Crystals of space group P6_3/mmc compared by volume per atom, formation energy, density of states near the Fermi level and c-axis Drude plasma energy

The table lists volume per atom, formation energy, density of states near the Fermi level and c-axis Drude plasma energy for 10 crystals of space group P6_3/mmc, all calculated at the r2SCAN level with the unnamed plane-wave code.

```
crystal	volume per atom (Å³)	formation energy (eV/atom)	DOS within 0.2 eV of the Fermi level (states/eV per atom)	c-axis Drude plasma energy (eV)
ReB2	9.076	-0.459	0.20	8.53
ReC2	9.674	1.376	0.39	8.05
IrB2	9.496	-0.062	0.36	7.59
OsB2	9.034	-0.219	0.31	4.83
Ti2Al	16.453	-0.353	1.03	3.86
Al2Re	16.335	0.234	0.32	2.24
SrIrAs	23.233	-0.808	0.76	1.81
SrRhAs	23.113	-0.928	0.91	1.73
BaZnSi	26.895	-0.466	0.23	1.26
SrZnSi	23.829	-0.519	0.18	0.92
```

At 8.53 eV, the c-axis Drude plasma energy of ReB2 is the highest in the set, while SrZnSi sits at the bottom with 0.92 eV. The c-axis Drude plasma energy mostly runs against the volume per atom here, with some exceptions. Not every pair fits. ReC2 has 9.674 Å³ for the volume per atom and OsB2 has 9.034 Å³, but the c-axis Drude plasma energy of ReC2 (8.05 eV) is higher than that of OsB2 (4.83 eV). With volumes per atom of 9.076 Å³ and 9.034 Å³, ReB2 and OsB2 are close, but their c-axis Drude plasma energies of 8.53 eV and 4.83 eV are not.